# Computed effective hole mass and band gap across crystals that contain bismuth

The table lists effective hole mass and band gap for 12 crystals that contain bismuth, calculated with GLLB-SC in GPAW. The geometries are those relaxed beforehand with r2SCAN+D3(BJ). The mean atomic mass is not a calculated result. It follows from the formula.

| crystal | structure | mean atomic mass (u) | hole mass (mₑ) | band gap (eV) |
|---|---|---|---|---|
| Bi3SbTe5S | Cm | 141.9 | 0.2 | 0.70 |
| Bi4S4ICl3 | Pm | 99.8 | 0.9 | 3.00 |
| BiSb3Te6 | Pm | 134.0 | 0.2 | 0.65 |
| BiSbTe3 | C2/m | 142.7 | 0.1 | 0.59 |
| Bi2O3 | Fd-3m | 93.2 | 5.3 | 5.00 |
| BiBr3 | P6_322 | 112.2 | 1.8 | 3.37 |
| BiSbS3 | Cm | 85.4 | 1.1 | 1.83 |
| Bi4S4I3Cl | Pm | 115.0 | 1.0 | 3.03 |
| BiSb2AsS6 | Cm | 72.0 | 1.1 | 1.61 |
| BiBr3 | C2/m | 112.2 | 2.6 | 4.47 |
| Bi3SbTe6 | Pm | 151.4 | 0.2 | 0.80 |
| BiSBr | Pnma | 107.0 | 0.9 | 3.38 |

A larger effective hole mass mostly goes with a larger band gap. Not every pair follows the rule. The effective hole mass of BiSbS3 is larger than that of BiSBr, 1.1 mₑ against 0.9 mₑ, yet its band gap, 1.83 eV, is smaller than that of BiSBr, 3.38 eV. BiSb2AsS6 and Bi4S4ICl3 likewise go against the tendency. The effective hole mass of BiSb2AsS6 is larger (1.1 mₑ against 0.9 mₑ), while its band gap is smaller (1.61 eV against 3.00 eV for Bi4S4ICl3).